Maximum atomic spin moment and band gap on the k-point mesh of crystals that contain vanadium

For this part of the report we calculated the maximum atomic spin moment and band gap on the k-point mesh of 6 crystals that contain vanadium using r2SCAN in VASP 6.6.1, and the results are collected in the table. The geometries were relaxed first, using PBE+U, and then kept fixed for these calculations. Zero stands for any gap under 0.1 eV. We did not need any calculation for the mean atomic mass, because it comes straight from the formula.

```
crystal	structure	max. spin moment of an atom (μB)	mean atomic mass (u)	gap on the k-point mesh (eV)
VMn3Sn2O8	C2/m	4.5	42	0.00
Rb2VWO6	P4/mmm	1.2	50	0.00
Li3VF7	R3m	1.0	19	0.78
CsMgVF6	Imma	1.9	36	0.93
RbBaVO3	Cmce	1.7	54	1.23
V4MnNiO12	C2	4.4	28	1.41
```

Comparing the mean atomic mass with the band gap on the k-point mesh does not show a clear pattern for these crystals.